# Crystals of four elements, calculated mean nearest-neighbour distance, density and formation energy

Calculated values (PBEsol+D3(BJ), GPAW) of the mean nearest-neighbour distance, density and formation energy for 8 crystals of four elements follow.

| crystal | structure | mean nearest-neighbour distance (Å) | density (g/cm³) | formation energy (eV/atom) |
|---|---|---|---|---|
| Cd3HgTeSe3 | P3m1 | 2.6331 | 6.529 | -0.353 |
| AlInCu2O4 | P2/m | 1.8830 | 5.983 | -1.551 |
| AlIn2Sb2As | P3m1 | 2.6068 | 5.418 | -0.059 |
| Ga2Cu2TeS3 | C2 | 2.3002 | 5.136 | -0.515 |
| Li2Ga2TeSe3 | C2 | 2.4488 | 4.547 | -0.771 |
| Al4SbAs2P | Pmm2 | 2.4235 | 3.696 | -0.294 |
| Al2GaP2N | P3m1 | 2.1238 | 3.332 | -0.486 |
| KGaSO | Pmm2 | 2.1735 | 3.262 | -1.315 |

Formation energy and mean nearest-neighbour distance tend to rise together in this table. The tendency fails for Al2GaP2N and Li2Ga2TeSe3. Although Al2GaP2N has the higher formation energy (-0.486 eV/atom against -0.771 eV/atom), its mean nearest-neighbour distance is smaller (2.1238 Å against 2.4488 Å). The highest formation energy in the table belongs to AlIn2Sb2As (-0.059 eV/atom), the lowest to AlInCu2O4 (-1.551 eV/atom).